Below, mean nearest-neighbour distance, ionisation energy and electron affinity for 13 films with (11-20) faces that contain phosphorus. All of it was calculated in the unnamed code at the PBEsol level.

\begin{tabular}{lrrrrr}
\hline
crystal & crystal structure & film & mean nearest-neighbour distance (Å) & ionisation energy (eV) & electron affinity (eV) \\
\hline
CaCuP(11-20) & P6\_3/mmc & 6.0 Å & 2.44 & 4.15 & 3.649 \\
In5Sb2P3(11-20) & R3m & 4.3 Å & 2.58 & 5.13 & 3.707 \\
Ga2AsP(11-20) & P3m1 & 7.8 Å & 2.35 & 5.36 & 3.880 \\
In4AsP3(11-20) & P3m1 & 8.4 Å & 2.53 & 5.32 & 3.930 \\
AlGa4P2N3(11-20) & R3m & 6.8 Å & 2.00 & 5.31 & 4.046 \\
AlP(11-20) & wurtzite & 13.5 Å & 2.34 & 5.74 & 4.076 \\
Zn7Al7As2P5S7(11-20) & – & 13 Å, As at the surface & 2.31 & 5.77 & 4.092 \\
In2TlP3(11-20) & P3m1 & 8.4 Å & 2.53 & 5.14 & 4.191 \\
InBP2(11-20) & R3m & 3.6 Å & 2.04 & 5.40 & 4.236 \\
In2AsP(11-20) & R3m & 6.3 Å & 2.57 & 5.07 & 4.611 \\
CaCdGeP2(11-20) & P6\_3mc & 5.9 Å & 2.48 & 4.68 & 4.629 \\
Al2Ga3SbP4(11-20) & R3m & 5.9 Å & 2.37 & 5.15 & 5.044 \\
Al5SbAs3P(11-20) & R3m & 6.1 Å & 2.44 & 5.16 & 5.128 \\
\hline
\end{tabular}

The mean nearest-neighbour distance spans from AlGa4P2N3(11-20), at 2.00 Å, to In5Sb2P3(11-20), at 2.58 Å. On the whole, the crystals with a larger mean nearest-neighbour distance are the ones with a lower ionisation energy.

Compare In5Sb2P3(11-20) and CaCuP(11-20). The mean nearest-neighbour distance of In5Sb2P3(11-20) is larger (2.58 Å against 2.44 Å), but its ionisation energy is higher (5.13 eV against 4.15 eV). The same thing happens with In4AsP3(11-20) and Al2Ga3SbP4(11-20). In4AsP3(11-20) has the larger mean nearest-neighbour distance of the two, 2.53 Å compared with 2.37 Å, and still its ionisation energy of 5.32 eV is higher than that of Al2Ga3SbP4(11-20), which is 5.15 eV.